Point defects in crystals that contain carbon and their computed defect formation energy and density of states near the Fermi level

We computed defect formation energy and density of states near the Fermi level with PBE in GPAW for 15 point defects in crystals that contain carbon, and the table gives the results.

| crystal | crystal structure | defect | defect formation energy (eV) | DOS within 0.4 eV of the Fermi level (states/eV per atom) |
|---|---|---|---|---|
| Si3C | P3m1 | Si vacancy (site 8 of 9), cell of 35 atoms | -0.14 | 0.17 |
| Si2GeC | P3m1 | Ge-on-Si antisite (3-fold site), cell of 36 atoms | 0.09 | 0.17 |
| Ge5C | C2/m | Ge vacancy (site 4 of 5), cell of 23 atoms | 1.29 | 0.26 |
| WC | WC type | W vacancy, +0.5% biaxial strain in the (0001) plane, cell of 35 atoms | 6.40 | 0.26 |
| HfTa4C5 | Immm | C interstitial, cell of 31 atoms | 4.84 | 0.28 |
| WMo3C4 | Pmm2 | Mo vacancy (site 1 of 2), cell of 31 atoms | 6.00 | 0.32 |
| TaC | zinc blende | Ta vacancy, cell of 31 atoms | 4.10 | 0.32 |
| TaSiC2 | P6_3mc | C vacancy (next to 1 Si and 3 Ta), cell of 31 atoms | 0.96 | 0.35 |
| TaNbC | P3m1 | Nb-on-Ta antisite, cell of 27 atoms | 0.13 | 0.38 |
| TiAlC2 | R-3m | Al-on-Ti antisite, cell of 28 atoms | 2.59 | 0.44 |
| Nb2VCN2 | I4/mmm | Nb vacancy, cell of 29 atoms | 1.33 | 0.45 |
| TaVC2 | P4/mmm | V vacancy, cell of 31 atoms | 3.91 | 0.45 |
| TaVC | P3m1 | V interstitial, cell of 28 atoms | 4.23 | 0.48 |
| ScNbInC | P6_3mc | Nb vacancy, cell of 31 atoms | 4.77 | 0.56 |
| KAgMo2C2 | P-6m2 | C vacancy, cell of 23 atoms | 0.92 | 0.69 |

The defect formation energy and the density of states near the Fermi level appear to vary independently across this table. For the C interstitial in HfTa4C5 the defect formation energy is 4.84 eV, for the Nb vacancy in ScNbInC it is 4.77 eV, which is nearly the same. The density of states near the Fermi level, however, is 0.28 states/eV per atom for the C interstitial in HfTa4C5 and 0.56 states/eV per atom for the Nb vacancy in ScNbInC. Averaged over the 3 crystals that contain silicon, the density of states near the Fermi level is 0.23 states/eV per atom, compared with 0.41 states/eV per atom for the rest. We treat neutral defects only, with energies given for exchange of atoms with the pure elements.